Density, mean nearest-neighbour distance and density of states near the Fermi level of crystals that contain magnesium

SIESTA calculations at the revPBE level were carried out for 11 crystals that contain magnesium, and the resulting density, mean nearest-neighbour distance and density of states near the Fermi level are tabulated below. The mean atomic mass given in the table is derived from the formula, not from the calculations.

| crystal | structure | density (g/cm³) | mean atomic mass (u) | mean nearest-neighbour distance (Å) | DOS within 0.2 eV of the Fermi level (states/eV per atom) |
|---|---|---|---|---|---|
| LuMg3 | Cu3Au type | 4.116 | 61.97 | 3.2820 | 0.786 |
| Mg2CdPb | F-43m | 5.898 | 92.05 | 3.2290 | 0.408 |
| Mg2Zn | R32 | 3.186 | 38.00 | 2.9912 | 0.315 |
| Mg2Zn | P-62m | 3.192 | 38.00 | 2.9741 | 0.355 |
| Mg2Zn | P-6m2 | 3.148 | 38.00 | 2.9296 | 0.352 |
| Y2MgNiAu | Cmmm | 6.750 | 91.56 | 2.8552 | 0.779 |
| MgPd3 | Cu3Au type | 8.899 | 85.89 | 2.8301 | 0.950 |
| LiY2MgNi | Cmmm | 3.743 | 53.55 | 2.8273 | 0.706 |
| Mg2NiAu | P4/mmm | 7.598 | 76.07 | 2.7855 | 0.448 |
| Mg4N | Pm-3m | 2.068 | 22.25 | 2.4202 | 0.382 |
| MgSc2C2 | P-3m1 | 3.331 | 27.65 | 2.3755 | 0.058 |

Of all entries, the density of states near the Fermi level is highest for MgPd3 (0.950 states/eV per atom) and lowest for MgSc2C2 (0.058 states/eV per atom). Crystals with a higher density tend to have a higher density of states near the Fermi level as well. An exception is formed by MgSc2C2 and Mg4N: the density of MgSc2C2 (3.331 g/cm³) is higher than that of Mg4N (2.068 g/cm³), yet its density of states near the Fermi level (0.058 states/eV per atom) is lower than that of Mg4N (0.382 states/eV per atom). Mg2NiAu and LuMg3 also depart from the tendency. Although a higher density is found for Mg2NiAu (7.598 g/cm³ against 4.116 g/cm³), its density of states near the Fermi level is lower, with 0.448 states/eV per atom against 0.786 states/eV per atom for LuMg3.